**Maximum atomic spin moment and density of states near the Fermi level across a set of films with (001) faces**

Below, maximum atomic spin moment and density of states near the Fermi level for 10 films with (001) faces. All of it was calculated in FLEUR MaX-R8.1 at the PBE level. The crystal structures were relaxed beforehand with PBEsol, a different method from the one used here.

| crystal | crystal structure | film | max. spin moment of an atom (μB) | DOS within 0.2 eV of the Fermi level (states/eV per atom) |
|---|---|---|---|---|
| Ni2Pt(001) | – | 12 Å, Ni at the surface | 0.81 | 1.6 |
| Ni(001) | fcc | 3.5 Å | 0.75 | 1.6 |
| Ni4Pd2Pt3(001) | – | 12 Å, Pd at the surface | 0.74 | 1.5 |
| Co4Ni2Pd3(001) | – | 12 Å, Ni at the surface | 1.83 | 1.4 |
| Co2Ir3(001) | – | 10 Å, Co at the surface | 1.82 | 1.3 |
| MnCo3(001) | – | 8 Å, Mn at the surface | 2.81 | 1.2 |
| Co2PdRh(001) | – | 9 Å, Rh at the surface | 1.99 | 1.2 |
| Fe(001) | bcc | 12.6 Å | 2.87 | 1.2 |
| MgFe2O3(001) | I4/mmm | 19.3 Å | 3.52 | 0.5 |
| Mn3Cd2S5(001) | – | 12 Å, Cd at the surface | 3.90 | 0.4 |

The maximum atomic spin moment spans from Ni4Pd2Pt3(001), at 0.74 μB, to Mn3Cd2S5(001), at 3.90 μB. As the density of states near the Fermi level goes up, the maximum atomic spin moment mostly goes down. Take Ni2Pt(001) and Ni4Pd2Pt3(001): the density of states near the Fermi level is higher for Ni2Pt(001) (1.6 states/eV per atom against 1.5 states/eV per atom), but the maximum atomic spin moment is larger (0.81 μB against 0.74 μB). Averaged over the 4 crystals that contain nickel, the maximum atomic spin moment is 1.03 μB, against 2.82 μB for the rest.